**Calculated volume per atom, density of states near the Fermi level and formation energy of crystals that contain carbon**

This entry covers 6 crystals that contain carbon. Their volume per atom, density of states near the Fermi level and formation energy were calculated with revPBE, using Quantum ESPRESSO 7.5.

| crystal | structure | volume per atom (Å³) | DOS within 0.2 eV of the Fermi level (states/eV per atom) | formation energy (eV/atom) |
|---|---|---|---|---|
| NbWC | P4/nmm | 13.3 | 0.510 | -0.38 |
| NbSiC | P4/nmm | 12.1 | 0.486 | -0.09 |
| NbAlC | P4/nmm | 13.4 | 0.451 | -0.27 |
| HfNbC2 | P4/mmm | 12.0 | 0.305 | -0.79 |
| Hf2NbC2N | P3m1 | 12.0 | 0.264 | -1.04 |
| GeSn2C | P-4m2 | 23.0 | 0.184 | 0.64 |

Crystals with a higher formation energy mostly have a larger volume per atom as well. The tendency has exceptions. NbSiC has a higher formation energy than NbWC, at -0.09 eV/atom against -0.38 eV/atom. Yet its volume per atom is smaller, at 12.1 Å³ against 13.3 Å³.

Measured volumes are usually slightly smaller than those from revPBE. So the densities here are likely slightly too low.